The table below lists the minimum direct gaps of 15 crystals that contain oxygen, calculated with PBE0 in Quantum ESPRESSO 7.5. The atomic positions and cell parameters were fixed at the result of a preceding relaxation with r2SCAN. Mean atomic masses are included for reference. They follow from the formula and are not outputs of the calculations. Calculations of this kind do not establish whether all of these crystals can be synthesised, and some of them exist only on paper.

| crystal | structure | minimum direct gap (eV) | mean atomic mass (u) |
|---|---|---|---|
| HfSi2O6 | C2 | 7.9 | 37 |
| LaScB2O6 | R-3 | 7.5 | 30 |
| LaScAl2O6 | P-3m1 | 6.1 | 33 |
| BaTiO3 | R3m | 4.9 | 47 |
| BaO2 | I4/mmm | 4.5 | 56 |
| V2Zn2O7 | C2/m | 4.5 | 31 |
| KCdCO3F | P-6m2 | 4.4 | 33 |
| Ti2N2O | Cmc2_1 | 4.1 | 28 |
| BaTiO3 | cubic perovskite | 4.0 | 47 |
| TiMnO3 | R3c | 4.0 | 30 |
| KCdCClO3 | P-6m2 | 3.8 | 35 |
| TiSi3O8 | P2/m | 3.6 | 22 |
| Cs2O | R-3m | 3.3 | 94 |
| LaTiNO2 | I2_12_12_1 | 3.0 | 47 |
| LiLaV2O7 | I-4m2 | 2.5 | 33 |

No crystal in the table exceeds the minimum direct gap of HfSi2O6, which is 7.9 eV, and none falls below that of LiLaV2O7, which is 2.5 eV. Sorting the crystals by minimum direct gap does not bring out any consistent trend in the mean atomic mass.